For 12 films with (110) faces, the ionisation energy, electron affinity and band gap were calculated with HSE06 in VASP 6.6.1. The results are given below.

| crystal | crystal structure | film | ionisation energy (eV) | electron affinity (eV) | band gap (eV) |
|---|---|---|---|---|---|
| Co2As2O7(110) | C2/m | 5.0 Å | 7.982 | 4.1 | 3.85 |
| SnS2(110) | I-42d | 8.1 Å | 7.329 | 4.5 | 2.79 |
| HC2N3(110) | Cmc2_1 | 3.9 Å | 7.220 | 3.2 | 4.02 |
| ZrO2(110) | P2_1/c | 7.3 Å | 7.063 | 1.6 | 5.43 |
| MgZnSe2(110) | I-42d | 6.2 Å | 6.500 | 3.2 | 3.33 |
| Cd2SeS(110) | I-42d | 6.3 Å | 6.303 | 3.8 | 2.54 |
| ZnBeTe2(110) | I-42d | 4.1 Å | 6.106 | 2.6 | 3.49 |
| MgHgTe2(110) | I-42d | 9.1 Å | 5.860 | 3.7 | 2.21 |
| La2SeNF(110) | C2/m | 11.4 Å | 5.108 | 2.1 | 2.98 |
| CdSn4Se5(110) | I4/m | 13.2 Å | 4.491 | 3.6 | 0.94 |
| Mg3BN3(110) | P4/mmm | 10.9 Å | 4.258 | 2.8 | 1.50 |
| Sr2ZnAsP(110) | Cmc2_1 | 12.2 Å | 2.983 | 1.7 | 1.26 |

At 7.982 eV, the ionisation energy of Co2As2O7(110) is the highest in the set. The ionisation energy of Sr2ZnAsP(110), 2.983 eV, is the lowest. In general, a higher ionisation energy goes with a larger band gap in this table. The tendency does not hold for SnS2(110) and ZnBeTe2(110). Although SnS2(110) has a higher ionisation energy (7.329 eV against 6.106 eV), its band gap is smaller (2.79 eV against 3.49 eV). A further case concerns Co2As2O7(110) and ZrO2(110). Here Co2As2O7(110) has the higher ionisation energy, 7.982 eV against 7.063 eV for ZrO2(110), and its band gap (3.85 eV) is still smaller than that of ZrO2(110) (5.43 eV).